Calculated change in volume per atom, substitution energy, maximum gap near the Fermi level and distance to the site's neighbours for point defects in crystals that contain zinc

The table below lists the change in volume per atom, substitution energy, maximum gap near the Fermi level and distance to the site's neighbours of 8 point defects in crystals that contain zinc, all calculated with PBEsol in VASP 6.6.1.

```
crystal    crystal structure                                                              defect  change in volume (%)  substitution energy (eV)  max. gap near the Fermi level (eV)  mean distance to neighbours (Å)
Mg5ZnO6                 C2/m                                          Al-doped, cell of 24 atoms                   1.8                     2.147                                3.21                             2.00
La2TiZnO6                R-3                                          Hf-doped, cell of 30 atoms                   0.2                     1.910                                3.00                             2.06
ZnS                   P6_3mc                                          Br-doped, cell of 48 atoms                   2.3                     2.048                                1.76                             2.62
Zn3SeS2                 Imm2                                          Al-doped, cell of 30 atoms                   1.8                     1.116                                1.69                             2.35
Mg7ZnO8                 P2/m                                           P-doped, cell of 32 atoms                   6.7                     9.325                                1.43                             2.33
MgZnO2                    P2                                          In-doped, cell of 32 atoms                   3.9                     1.792                                1.39                             2.20
Zn3CdSeS3               P3m1  Mg-doped, +3% biaxial strain in the (0001) plane, cell of 32 atoms                   0.4                    −1.367                                1.35                             2.47
ZnTe             zinc blende                                          Se-doped, cell of 32 atoms                  −1.3                    −0.415                                1.18                             2.48
```

There is a general trend in the table for the substitution energy to be higher where the maximum gap near the Fermi level is larger. An example that goes the other way: the maximum gap near the Fermi level of Hf-doped La2TiZnO6 (3.00 eV) is larger than that of P-doped Mg7ZnO8 (1.43 eV), and still Hf-doped La2TiZnO6 has a lower substitution energy, 1.910 eV compared with 9.325 eV. Of all entries, Se-doped ZnTe has the smallest maximum gap near the Fermi level and Al-doped Mg5ZnO6 the largest, at 1.18 eV and 3.21 eV respectively. Grouping the rows helps here: the crystals that contain oxygen, 4 in all, have a mean maximum gap near the Fermi level of 2.26 eV, and the others have a mean of 1.50 eV. For the defect energies, the defects are neutral and atoms are taken from or returned to the pure elements.